We calculated the mean nearest-neighbour distances of 16 crystals with the spinel structure with PET-MAD-S 1.6, using UPET, and collect the results here. The column with the mean atomic mass needs no calculation, since it follows from the formula.

| crystal | mean atomic mass (u) | mean nearest-neighbour distance (Å) |
|---|---|---|
| Y2CdSe4 | 86.59 | 2.7258 |
| Sc2ZnSe4 | 67.31 | 2.5315 |
| Hf2SiN4 | 63.01 | 1.9129 |
| MgSc2Se4 | 61.44 | 2.6075 |
| MgAl2Se4 | 56.31 | 2.5493 |
| ZnIn2O4 | 51.29 | 2.0664 |
| Na2WS4 | 51.15 | 2.3904 |
| FeNi2S4 | 43.07 | 2.1509 |
| MgRh2O4 | 42.02 | 2.0135 |
| ZnGa2O4 | 38.40 | 1.9757 |
| V2GaO4 | 33.66 | 1.8877 |
| MgGa2O4 | 32.54 | 1.9783 |
| MgAl2S4 | 29.50 | 2.4208 |
| Mg2GeO4 | 26.46 | 1.8628 |
| Mg2TiO4 | 22.92 | 1.9100 |
| Mg2SiO4 | 20.10 | 1.7779 |

The mean nearest-neighbour distance and the mean atomic mass tend to move in the same direction here, so crystals with a larger mean nearest-neighbour distance generally have a higher mean atomic mass. Compare MgAl2S4 and Hf2SiN4. The mean nearest-neighbour distance is larger for MgAl2S4 (2.4208 Å against 1.9129 Å), but the mean atomic mass of MgAl2S4 is lower (29.50 u against 63.01 u), contrary to the trend.